### Crystals of three elements: density, formation energy and volume per atom

Below are the density, formation energy and volume per atom of 15 crystals of three elements. They come from PBEsol calculations in VASP 6.6.1. The column for mean atomic mass is derived from the formula rather than calculated.

```
crystal,structure,mean atomic mass (u),density (g/cm³),formation energy (eV/atom),volume per atom (Å³)
Si7Ge3Pb2,Cm,69.1,4.97,0.19,23.064
AuSnBi,P3m1,174.9,11.19,-0.08,25.959
NiCu3Pt2,Cm,106.6,14.14,-0.10,12.515
Ni2PBr,P-4m2,57.1,5.67,-0.12,16.714
Cd2AgAu,Heusler,132.4,12.07,-0.14,18.202
Zn3MoN4,P2_1,43.5,5.90,-0.15,12.253
OsAsP,P2/m,98.7,10.41,-0.38,15.739
Al2InNi3,P-3m1,57.5,7.40,-0.46,12.893
Pb8Se5S3,Pmm2,134.3,8.13,-0.54,27.415
NbVC2,C2/m,42.0,7.02,-0.54,9.928
KHS,Pmc2_1,24.1,1.30,-0.75,30.672
BaRu2P2,I4/mmm,80.3,6.93,-0.98,19.240
ZrTiS4,R-3m,44.6,4.32,-1.20,17.120
TiBiO3,cubic perovskite,61.0,8.39,-2.10,12.066
Zr3Hf2O10,R-3m,52.7,8.16,-3.56,10.722
```

NiCu3Pt2 has the highest density, 14.14 g/cm³. KHS has the lowest density, 1.30 g/cm³. A trend links the two properties. When the density is higher, the mean atomic mass is usually higher as well. An exception is NbVC2. Its density of 7.02 g/cm³ is higher than the 4.97 g/cm³ of Si7Ge3Pb2. Its mean atomic mass of 42.0 u is lower than the 69.1 u of Si7Ge3Pb2. The volume per atom of Si7Ge3Pb2 is 23.064 Å³, compared with 9.928 Å³ for NbVC2. This outweighs the heavier atoms of Si7Ge3Pb2, so Si7Ge3Pb2 is the less dense of the two. The mean density is 4.58 g/cm³ among the 3 crystals that contain sulfur and 8.52 g/cm³ among the remaining ones. Pb8Se5S3 and Zr3Hf2O10 nearly match in density: 8.13 g/cm³ against 8.16 g/cm³. In mean atomic mass they do not: 134.3 u against 52.7 u.